Grüneisen parameter, formation energy, heat capacity at 300 K and elastic constant C13 for a set of crystals of space group P4/mmm that contain aluminium

For this exercise we took 9 crystals of space group P4/mmm that contain aluminium and calculated their Grüneisen parameter, formation energy, heat capacity at 300 K and elastic constant C13 with PBEsol, using VASP 6.6.1. The results are in the table.

```
crystal,Grüneisen parameter at 300 K,formation energy (eV/atom),isobaric heat capacity at 300 K (J/(K·mol of atoms)),C13 (GPa)
TiAl,1.39,-0.4134,23,91.5
NbAlRh2,2.06,-0.7896,24,171.5
Al3Ag,2.21,-0.0326,24,56.5
TiAlRu2,1.75,-0.7337,23,149.3
Al3Cu2Ru,1.98,-0.4209,23,109.3
Al2CoRu,1.71,-0.6210,22,143.4
NbAlIr2,2.12,-0.8071,24,197.7
GaAlN2,1.96,-0.7680,19,174.7
Al2RhIr,2.01,-1.0220,23,177.8
```

The elastic constant C13 was highest for NbAlIr2 at 197.7 GPa and lowest for Al3Ag at 56.5 GPa. As a rule, a higher elastic constant C13 went along with a lower formation energy in this table. The rule was a tendency, and it had exceptions. Not all crystals followed this. Compared with Al2RhIr, NbAlIr2 had a higher elastic constant C13, 197.7 GPa against 177.8 GPa, and still a higher formation energy, -0.8071 eV/atom against -1.0220 eV/atom.